The table lists the distance to the site's neighbours, change in volume per atom and gap between filled and empty levels of 7 tin-doped crystals that contain germanium. All values were calculated with LDA in CP2K.

| crystal | crystal structure | defect | mean distance to neighbours (Å) | change in volume (%) | gap between filled and empty levels (eV) |
|---|---|---|---|---|---|
| Mg2Ge | antifluorite | Sn-doped, cell of 24 atoms | 2.82 | 2.2 | 0.27 |
| GeO2 | P4_2/mnm | Sn-doped, cell of 48 atoms | 1.99 | 1.8 | 1.86 |
| Si7Ge | P3m1 | Sn-doped, cell of 32 atoms | 2.48 | 1.5 | 0.29 |
| SiGe2 | I-4m2 | Sn-doped, cell of 30 atoms | 2.54 | 1.5 | 0.45 |
| CdGeAs2 | I-42d | Sn-doped, cell of 32 atoms | 2.65 | 1.4 | 0.00 |
| Ge2BiSb3Te8 | P1 | Sn-doped, cell of 28 atoms | 3.08 | 0.4 | 0.00 |
| GeBi2Sb2Te7 | P3m1 | Sn-doped, cell of 36 atoms | 3.10 | -0.7 | 0.00 |

In this table, the distance to the site's neighbours tends to be smaller where the gap between filled and empty levels is larger. Sn-doped Mg2Ge and Sn-doped CdGeAs2 do not fit the tendency. The gap between filled and empty levels is 0.27 eV for Sn-doped Mg2Ge and 0.00 eV for Sn-doped CdGeAs2. The distance to the site's neighbours is 2.82 Å for Sn-doped Mg2Ge and 2.65 Å for Sn-doped CdGeAs2, so the distance to the site's neighbours of Sn-doped Mg2Ge is larger.